# Table of density and volume per atom for crystals that contain silicon

For 15 crystals that contain silicon, the density and volume per atom were calculated with PET-OMAD-S+D3(BJ) using UPET, and the results are collected below.

```
crystal      structure  density (g/cm³)  volume per atom (Å³)
CrSi2           P6_422            5.330                 11.23
HfSi3O8           C2/m            6.155                  8.79
Si3N4            Fd-3m            4.072                  8.17
SiO2            rutile            4.286                  7.76
SiGe5N8            I-4            5.513                 10.83
ZrHf3Si4Se4       I4mm            8.563                 17.05
SiGeO4            Cmmm            5.358                  8.51
SiPbP2             R3m            5.126                 24.07
Zr3HfSi4Se4       I4mm            7.089                 17.19
GeSiC2           P-6m2            3.673                 14.10
Zn2SiGeP4          I-4            3.951                 18.67
SiTeO4            Cmmm            5.535                 10.98
Zr3Si3N8            C2            4.842                 11.51
HfSi3C4            R3m            5.639                 11.44
SiGeSe2S2           P1            3.993                 22.37
```

The volume per atom and the density vary largely independently of each other across the table. Mean atomic mass divided by volume per atom gives the density. In practice the mass is in u and the volume in Å³, and the ratio is multiplied by 1.6605 to express the density in g/cm³. Looking at the density, GeSiC2 is at the low end of the table with 3.673 g/cm³ and ZrHf3Si4Se4 at the high end with 8.563 g/cm³.